## Crystals of two elements: longitudinal speed of sound, shear modulus and Debye temperature

The table below lists the longitudinal speed of sound, shear modulus and Debye temperature of 11 crystals of two elements, calculated with r2SCAN in GPAW.

| crystal | longitudinal speed of sound (km/s) | shear modulus (GPa) | elastic Debye temperature (K) |
|---|---|---|---|
| ScCu (CsCl type) | 5.37 | 43 | 368.97 |
| SiGe7 (Amm2) | 5.13 | 41 | 340.49 |
| TaFe (CsCl type) | 4.82 | 83 | 337.98 |
| HfZn2 (cubic Laves) | 4.48 | 69 | 333.09 |
| NaPt2 (cubic Laves) | 4.18 | 71 | 297.81 |
| YPt2 (cubic Laves) | 4.40 | 77 | 291.67 |
| SnSe (rock salt) | 4.01 | 32 | 254.20 |
| YZn (R-3m) | 4.16 | 25 | 250.04 |
| BaRh2 (cubic Laves) | 3.98 | 31 | 225.94 |
| BaCl2 (fluorite) | 3.78 | 13 | 198.50 |
| LaTl3 (Cu3Au type) | 2.71 | 22 | 154.54 |

Crystals with a higher Debye temperature mostly had a higher longitudinal speed of sound as well, though not in every case. The trend did not hold for NaPt2 and YPt2: NaPt2 had the higher Debye temperature (297.81 K, against 291.67 K for YPt2), but its longitudinal speed of sound, 4.18 km/s, was lower than that of YPt2, 4.40 km/s. The highest Debye temperature in the table was found for ScCu, at 368.97 K. The lowest Debye temperature was that of LaTl3, at 154.54 K.